**Calculated band gaps of crystals that contain zirconium**

For 11 crystals that contain zirconium I ran r2SCANh calculations in VASP 6.6.1. The table shows the resulting band gaps. The crystal structures come from a prior PBEsol relaxation. I didn't compute the mean atomic mass. It is simply worked out from the formula.

\begin{tabular}{lrrr}
\hline
crystal & structure & mean atomic mass (u) & band gap (eV) \\
\hline
ZrHf2Pb3O9 & Amm2 & 80.92 & 3.7 \\
ZrTeO4 & Cmmm & 47.14 & 2.0 \\
ZrTiPb2O6 & I4/m & 64.95 & 3.2 \\
ZrTiO4 & Cmmm & 33.85 & 3.3 \\
ZrHfPb2Se6 & Cm & 115.79 & 1.7 \\
ZrTiPb2O6 & I4mm & 64.95 & 3.5 \\
ZrTiPb2Se6 & Cm & 102.73 & 1.0 \\
ZrSiO4 & I4\_1/amd & 30.55 & 6.3 \\
ZrHfSi2O8 & I-4m2 & 37.82 & 6.4 \\
ZrO2 & P4\_2/nmc & 41.07 & 5.5 \\
ZrHfTi2O8 & P2 & 41.12 & 4.1 \\
\hline
\end{tabular}

Of all the entries, ZrHfSi2O8 comes out with the largest band gap (6.4 eV), while the smallest band gap belongs to ZrTiPb2Se6 (1.0 eV). I see a tendency for a larger band gap to come with a lower mean atomic mass, with a few entries that don't follow it.

I'd point to ZrHf2Pb3O9 and ZrTeO4 as one exception. The band gap is 3.7 eV for ZrHf2Pb3O9 and 2.0 eV for ZrTeO4, while the mean atomic mass is 80.92 u for ZrHf2Pb3O9 and 47.14 u for ZrTeO4, so the mean atomic mass of ZrHf2Pb3O9 is higher despite its larger band gap. The mean band gap is 2.6 eV among the 5 crystals that contain lead, against 4.6 eV among those that don't.